### Shear modulus, maximum zone-centre phonon frequency without LO shift and longitudinal speed of sound of crystals of three elements

For 19 crystals of three elements I computed the shear modulus, maximum zone-centre phonon frequency without LO shift and longitudinal speed of sound using PET-OMat-S as implemented in UPET. The values are collected below.

<table>
<tr><th>crystal</th><th>structure</th><th>shear modulus (GPa)</th><th>max. phonon at Γ, no LO shift (cm⁻¹)</th><th>longitudinal speed of sound (km/s)</th></tr>
<tr><td>LuTlSe2</td><td>R-3m</td><td>24</td><td>158.99</td><td>3.045</td></tr>
<tr><td>In3B2As5</td><td>R3m</td><td>26</td><td>624.47</td><td>4.223</td></tr>
<tr><td>Ca3SeS2</td><td>P-6m2</td><td>32</td><td>308.18</td><td>5.670</td></tr>
<tr><td>Al5Sb2P3</td><td>R3m</td><td>34</td><td>425.28</td><td>5.816</td></tr>
<tr><td>Co5NiAg6</td><td>P3m1</td><td>41</td><td>265.60</td><td>4.304</td></tr>
<tr><td>Gd3AlGe</td><td>Pm-3m</td><td>55</td><td>320.42</td><td>4.636</td></tr>
<tr><td>Mn2Co5Pt3</td><td>P3m1</td><td>67</td><td>275.54</td><td>4.537</td></tr>
<tr><td>NbWSi4</td><td>Amm2</td><td>72</td><td>373.60</td><td>6.009</td></tr>
<tr><td>TaMoN</td><td>R3m</td><td>72</td><td>587.67</td><td>5.278</td></tr>
<tr><td>FeCoNi2</td><td>P4mm</td><td>73</td><td>279.22</td><td>5.588</td></tr>
<tr><td>ErHfC4</td><td>Pmmm</td><td>74</td><td>942.79</td><td>5.003</td></tr>
<tr><td>AlNi6Pt</td><td>P4/mmm</td><td>83</td><td>322.12</td><td>5.471</td></tr>
<tr><td>ThFe2Si2</td><td>I4/mmm</td><td>92</td><td>411.08</td><td>5.682</td></tr>
<tr><td>Co3Ni2Pt</td><td>I4_1/amd</td><td>94</td><td>259.30</td><td>5.038</td></tr>
<tr><td>TiNbCo4</td><td>Pmma</td><td>105</td><td>357.92</td><td>6.319</td></tr>
<tr><td>MnFe2Co</td><td>P-6m2</td><td>127</td><td>278.14</td><td>6.337</td></tr>
<tr><td>NiIrRu2</td><td>Pmm2</td><td>129</td><td>243.94</td><td>5.693</td></tr>
<tr><td>TiTa2C2</td><td>R-3m</td><td>135</td><td>641.02</td><td>6.008</td></tr>
<tr><td>Zr3CN2</td><td>Immm</td><td>149</td><td>564.58</td><td>7.867</td></tr>
</table>

There is a tendency for the longitudinal speed of sound to be higher in crystals whose shear modulus is higher, but it does not hold for every pair. Compare ErHfC4 with Al5Sb2P3: the first has the higher shear modulus (74 GPa against 34 GPa) and still the lower longitudinal speed of sound (5.003 km/s against 5.816 km/s). The highest longitudinal speed of sound here belongs to Zr3CN2, at 7.867 km/s. At the other end is LuTlSe2, with 3.045 km/s.